The minimum direct gap and effective electron mass of crystals that contain carbon from calculation

I calculated the minimum direct gap and effective electron mass of 6 crystals that contain carbon with r2SCAN+D4, using VASP, and collect the results in the table below. The mean atomic mass column requires no calculation, as it is determined by the formula of each crystal.

| crystal | minimum direct gap (eV) | electron mass (mₑ) | mean atomic mass (u) |
|---|---|---|---|
| H4C4NO (C2/c) | 2.8 | 2.16 | 8.21 |
| CaCO3 (R-3c) | 5.8 | 1.84 | 20.02 |
| CsCN (Amm2) | 5.7 | 0.68 | 52.98 |
| Al4CO4 (Cmc2_1) | 4.5 | 0.40 | 20.44 |
| Mg2C (antifluorite) | 2.0 | 0.27 | 20.21 |
| NaAuC2N2 (R-3) | 1.6 | 0.24 | 45.33 |

On the whole, the effective electron mass rises with the minimum direct gap: where the minimum direct gap is larger, the effective electron mass is mostly larger too. The trend breaks down for CsCN relative to H4C4NO. Its minimum direct gap is larger, at 5.7 eV against 2.8 eV, but its effective electron mass is smaller, at 0.68 mₑ against 2.16 mₑ.